## Crystals of space group Cm: maximum zone-centre phonon frequency without LO shift and estimated Vickers hardness

Listed are 13 crystals of space group Cm with their maximum zone-centre phonon frequency without LO shift and estimated Vickers hardness, all computed at the MACE-MPA-0 level in MACE.

| crystal | max. phonon at Γ, no LO shift (cm⁻¹) | estimated Vickers hardness (GPa) |
|---|---|---|
| GeSn7 | 181.7 | 2.4 |
| Al4GaSb5 | 283.1 | 3.8 |
| Si11Ge | 412.9 | 7.9 |
| B6PN5 | 956.4 | 28.0 |
| Al4In2As5P | 398.5 | 4.6 |
| Al4In2Sb3As3 | 318.8 | 3.7 |
| Al4GaAsP4 | 424.7 | 6.5 |
| Al5GaP3N3 | 603.6 | 6.5 |
| AlIn5P6 | 388.4 | 4.7 |
| AlGa4As5 | 331.9 | 5.1 |
| Si3Ge9Sn4 | 315.2 | 4.1 |
| Al2BSb2As | 441.5 | 4.2 |
| Si3Ge3Sn2 | 383.5 | 4.4 |

Where the maximum zone-centre phonon frequency without LO shift is higher, the estimated Vickers hardness is mostly higher as well. Al2BSb2As is an exception: its maximum zone-centre phonon frequency without LO shift is higher than that of AlGa4As5 (441.5 cm⁻¹ against 331.9 cm⁻¹), yet its estimated Vickers hardness is lower (4.2 GPa against 5.1 GPa). The estimated Vickers hardness is highest for B6PN5 and lowest for GeSn7, at 28.0 GPa and 2.4 GPa.